For each of 12 tantalum vacancies in crystals that contain carbon, defect formation energy and density of states near the Fermi level are given. These were obtained with PBE, run in CP2K 2026.2.

```
crystal   crystal structure                                                                  defect  defect formation energy (eV)  DOS within 0.4 eV of the Fermi level (states/eV per atom)
TaNbC2                 R-3m                                            Ta vacancy, cell of 27 atoms                         4.350                                                       0.29
Ta3NbC4              P4/mmm                              Ta vacancy (site 2 of 2), cell of 31 atoms                         4.507                                                       0.31
TaNb3C4               P-6m2                                            Ta vacancy, cell of 31 atoms                         4.594                                                       0.35
TaVC2                  R-3m                                            Ta vacancy, cell of 27 atoms                         4.439                                                       0.39
TaWC                   P3m1                                            Ta vacancy, cell of 26 atoms                         4.378                                                       0.44
TaC                  P6_3mc                              Ta vacancy (site 1 of 2), cell of 31 atoms                         4.179                                                       0.38
TaWCN                  Pmm2                                            Ta vacancy, cell of 31 atoms                         5.628                                                       0.21
HfTa4C5                Immm                              Ta vacancy (site 1 of 2), cell of 29 atoms                         4.698                                                       0.25
HfTaC2                 R-3m                                            Ta vacancy, cell of 31 atoms                         5.938                                                       0.23
ZrTa4C5                C2/m                              Ta vacancy (site 1 of 2), cell of 29 atoms                         4.552                                                       0.25
TaNb3C3                 R3m  Ta vacancy, +1.5% biaxial strain in the (0001) plane, cell of 27 atoms                         4.348                                                       0.51
Ta3Nb2C5               R-3m                              Ta vacancy (site 2 of 2), cell of 39 atoms                         4.846                                                       0.32
```

A higher density of states near the Fermi level mostly goes with a lower defect formation energy here. Compare the Ta vacancy in TaNb3C4 (density of states near the Fermi level 0.35 states/eV per atom, defect formation energy 4.594 eV) with the Ta vacancy in TaNbC2 (density of states near the Fermi level 0.29 states/eV per atom, defect formation energy 4.350 eV). The Ta vacancy in TaNb3C4 has the higher density of states near the Fermi level, yet the higher defect formation energy. At 0.51 states/eV per atom, the density of states near the Fermi level of the Ta vacancy in TaNb3C3 is the highest in the table. The lowest is that of the Ta vacancy in TaWCN, at 0.21 states/eV per atom.

The defects carry no charge. Atoms are exchanged with the pure elements in the energies given.